The table below lists 10 crystals that contain selenium with their volume per atom and minimum optical phonon frequency, all of them calculated with r2SCAN in the unnamed code.

| crystal | structure | volume per atom (Å³) | min. optical phonon at Γ (cm⁻¹) |
|---|---|---|---|
| LiScCo4Se8 | F-43m | 19.51 | 91 |
| AlWSe4 | C2/m | 21.75 | 56 |
| ZnAlCuSe3 | Cm | 22.02 | 60 |
| Mg2ZnHgSe4 | P4mm | 22.41 | −58 |
| In4SeS5 | C2 | 22.87 | 61 |
| LiAlSe2 | I-42d | 23.19 | 82 |
| HfSe2 | P2_1/c | 23.32 | 52 |
| Mg2ZnSe2S | I-4m2 | 23.87 | 73 |
| K3PSe2S2 | Fmm2 | 29.51 | 62 |
| Cd3HgTe2Se2 | P3m1 | 32.05 | 19 |

- LiScCo4Se8 comes out with the highest minimum optical phonon frequency in the table, 91 cm⁻¹, while Mg2ZnHgSe4 has the lowest, −58 cm⁻¹.
- As far as this table goes, the minimum optical phonon frequency and the volume per atom have no clear connection.
- The minimum optical phonon frequency of In4SeS5 is 61 cm⁻¹ and that of K3PSe2S2 is 62 cm⁻¹, about the same. Their volumes per atom, though, come out quite different: 22.87 Å³ and 29.51 Å³.

A quick word on the negative numbers below. They are imaginary phonon frequencies written with a minus sign, and having even one of them means this form of the structure is not stable. Keep in mind that the calculations say nothing about whether each crystal can be made, and some of these exist only on paper.